**Table of computed minimum direct gap, mean nearest-neighbour distance, density and effective electron mass for crystals that contain oxygen**

This table gives calculated values of the minimum direct gap, mean nearest-neighbour distance, density and effective electron mass for 12 crystals that contain oxygen. The calculations used optB88-vdW and were carried out in VASP.

| crystal | minimum direct gap (eV) | mean nearest-neighbour distance (Å) | density (g/cm³) | electron mass (mₑ) |
|---|---|---|---|---|
| In2CdO4 (spinel) | 0.994 | 2.210 | 6.725 | 0.2 |
| Sc2TaNbO8 (P2) | 3.641 | 1.959 | 5.766 | 2.0 |
| SrTiO3 (cubic perovskite) | 2.192 | 2.125 | 5.038 | 0.6 |
| TiO2 (I4_1/amd) | 2.390 | 1.944 | 3.819 | 0.6 |
| Na2O (antifluorite) | 2.096 | 2.394 | 2.435 | 0.3 |
| ZrO2 (P4_2/nmc) | 4.124 | 2.085 | 5.966 | 0.8 |
| Ba3Sn2O7 (I4/mmm) | 2.081 | 2.248 | 6.700 | 0.4 |
| YAlO3 (cubic perovskite) | 3.523 | 2.003 | 5.378 | 0.5 |
| MgP2O6 (C2/m) | 5.195 | 1.588 | 3.004 | 0.5 |
| MgSb2O6 (C2/m) | 1.116 | 1.957 | 5.326 | 0.3 |
| Ga2CdO4 (spinel) | 1.755 | 2.050 | 6.351 | 0.2 |
| Ba2ZrTiO6 (P4/mmm) | 1.960 | 2.194 | 6.013 | 0.7 |

Crystals with a larger minimum direct gap generally have a larger effective electron mass as well, although the relation is not strict. A counterexample is provided by YAlO3 and Ba2ZrTiO6. With a minimum direct gap of 3.523 eV, YAlO3 exceeds the 1.960 eV of Ba2ZrTiO6 in this respect, yet its effective electron mass is smaller: 0.5 mₑ, as opposed to 0.7 mₑ for Ba2ZrTiO6. A further exception is found for MgP2O6 and Sc2TaNbO8: MgP2O6 has the larger minimum direct gap of the two (5.195 eV against 3.641 eV), yet its effective electron mass of 0.5 mₑ is smaller than that of Sc2TaNbO8 (2.0 mₑ).